## Effective electron mass and lattice parameter a of crystals of space group Pmm2 that contain oxygen

Here we look at 14 crystals of space group Pmm2 that contain oxygen. The table shows their effective electron mass and lattice parameter a. We calculated these values with PBEsol, using SIESTA 5.4.2.

| crystal | electron mass (mₑ) | a (Å) |
|---|---|---|
| Zn2Cd2GeSnO8 | 0.15 | 3.215 |
| MgZn3O4 | 0.21 | 3.238 |
| BaSn2PbO6 | 0.21 | 4.145 |
| KNaNb2O6 | 0.43 | 3.950 |
| ZrSnPb2O6 | 0.44 | 4.127 |
| BaSrZr2O6 | 0.56 | 4.154 |
| SrCaZr2O6 | 0.62 | 4.081 |
| Ba2ScNbO6 | 0.72 | 4.086 |
| SrZr2SnO6 | 0.74 | 4.081 |
| BaHf2PbO6 | 0.89 | 4.143 |
| Ba2TaBiO6 | 1.01 | 4.070 |
| Ba2LaNbO6 | 1.47 | 4.088 |
| Sr2NbBiO6 | 1.79 | 3.994 |
| Ca2TaBiO6 | 2.01 | 3.890 |

Let us start with the effective electron mass. Ca2TaBiO6 has the largest effective electron mass in the table, at 2.01 mₑ. Zn2Cd2GeSnO8 has the smallest, at 0.15 mₑ. The effective electron mass and the lattice parameter a do not follow each other in any clear way. Knowing one does not tell you the other in this table. Take the 3 crystals that contain bismuth. Their effective electron mass averages 1.60 mₑ. The other crystals average 0.59 mₑ.